For 19 films with (010) faces, we calculated the mean nearest-neighbour distance and surface energy with PET-OMAD-S, using UPET 0.3.1. The results are collected in the table that follows.

```
crystal         crystal structure    film  mean nearest-neighbour distance (Å)  surface energy (J/m²)
In3As2P(010)                 Imm2  12.7 Å                                 2.57                    0.5
AlCu3(010)                 P2_1/m   5.4 Å                                 2.42                    1.7
Ca2AgGe(010)                 Amm2   3.9 Å                                 2.77                    0.7
InAu3BiSb(010)             P2_1/m   6.1 Å                                 2.77                    0.6
NbWO4(010)                   Cmmm   3.6 Å                                 1.96                    1.4
TiPdSi2(010)               Pmc2_1   4.8 Å                                 2.40                    1.5
PdPtSiGe(010)              Pmc2_1   6.1 Å                                 2.41                    1.7
CaBi2(010)                   Cmcm   8.4 Å                                 3.24                    0.6
BaAl2Si2(010)                Pnma   6.4 Å                                 2.61                    0.8
NbMo(010)                    Cmmm  18.2 Å                                 2.73                    2.6
CaCdS2O8(010)                Amm2  10.4 Å                                 1.62                    0.2
HfTa3(010)                   Cmmm   9.5 Å                                 2.82                    2.1
ZrTiN2(010)                  C2/m   7.8 Å                                 2.06                    2.8
ScGe(010)                    Cmcm   5.1 Å                                 2.72                    1.1
Al2Cu(010)                   Cmmm  11.6 Å                                 2.62                    1.2
SiGeO4(010)                    Pc  10.2 Å                                 1.65                    1.3
TiTaAl4(010)                 Amm2   5.9 Å                                 2.73                    1.9
Na2Zn2S3(010)              P2_1/c   7.1 Å                                 2.38                    0.4
FeS2(010)                    Pnnm   5.4 Å                                 2.14                    1.4
```

Of all the crystals in the table, CaBi2(010) has the largest mean nearest-neighbour distance, at 3.24 Å, and CaCdS2O8(010) has the smallest, at 1.62 Å. In this table, the mean nearest-neighbour distance and the surface energy show no clear relation to each other. AlCu3(010) and Na2Zn2S3(010) are a near match in mean nearest-neighbour distance (2.42 Å and 2.38 Å) but not in surface energy, which is 1.7 J/m² for AlCu3(010) and 0.4 J/m² for Na2Zn2S3(010).